### Calculated maximum zone-centre phonon frequency without LO shift, shear modulus, bulk modulus and formation energy of crystals of space group P4/mmm

For each of 12 crystals of space group P4/mmm, the maximum zone-centre phonon frequency without LO shift, shear modulus, bulk modulus and formation energy given in the table were obtained from MACE-MPA-0 calculations carried out with MACE.

<table>
<tr><th>crystal</th><th>max. phonon at Γ, no LO shift (cm⁻¹)</th><th>shear modulus (GPa)</th><th>bulk modulus (GPa)</th><th>formation energy (eV/atom)</th></tr>
<tr><td>GaInTe2</td><td>109.82</td><td>19.07</td><td>43.8</td><td>-0.276</td></tr>
<tr><td>Cd2Sn2Te3Se</td><td>117.40</td><td>19.36</td><td>40.2</td><td>-0.339</td></tr>
<tr><td>Sc2GaCo</td><td>218.05</td><td>47.03</td><td>87.7</td><td>-0.503</td></tr>
<tr><td>V6PdPt</td><td>246.04</td><td>59.42</td><td>200.6</td><td>-0.186</td></tr>
<tr><td>Gd2Al4Ga4Co</td><td>254.40</td><td>58.62</td><td>80.1</td><td>-0.445</td></tr>
<tr><td>KLaRu2Se6</td><td>301.01</td><td>11.19</td><td>66.5</td><td>-0.695</td></tr>
<tr><td>Ni3RuSi8</td><td>337.18</td><td>40.76</td><td>167.3</td><td>-0.368</td></tr>
<tr><td>GdYN2</td><td>418.63</td><td>113.51</td><td>160.8</td><td>-1.691</td></tr>
<tr><td>TaNbCN</td><td>459.92</td><td>112.13</td><td>335.4</td><td>-0.755</td></tr>
<tr><td>NaLaNb2O6</td><td>565.79</td><td>55.64</td><td>186.2</td><td>-2.777</td></tr>
<tr><td>TaAlPb2O6</td><td>675.50</td><td>96.08</td><td>169.7</td><td>-2.348</td></tr>
<tr><td>BaSrH4</td><td>979.64</td><td>23.43</td><td>31.8</td><td>-0.553</td></tr>
</table>

For most pairs of crystals in the table, the one with the higher bulk modulus also has the higher shear modulus. V6PdPt and GdYN2 go against this tendency. V6PdPt has the higher bulk modulus of the two (200.6 GPa against 160.8 GPa). Yet its shear modulus is lower: 59.42 GPa against 113.51 GPa. Of the crystals in the table, 3 contain gallium. Their bulk modulus averages 70.5 GPa, against 150.9 GPa for the others. With bulk modulus values of 167.3 GPa and 169.7 GPa, Ni3RuSi8 and TaAlPb2O6 are almost indistinguishable in this respect, whereas their shear modulus values, 40.76 GPa and 96.08 GPa, are clearly distinct.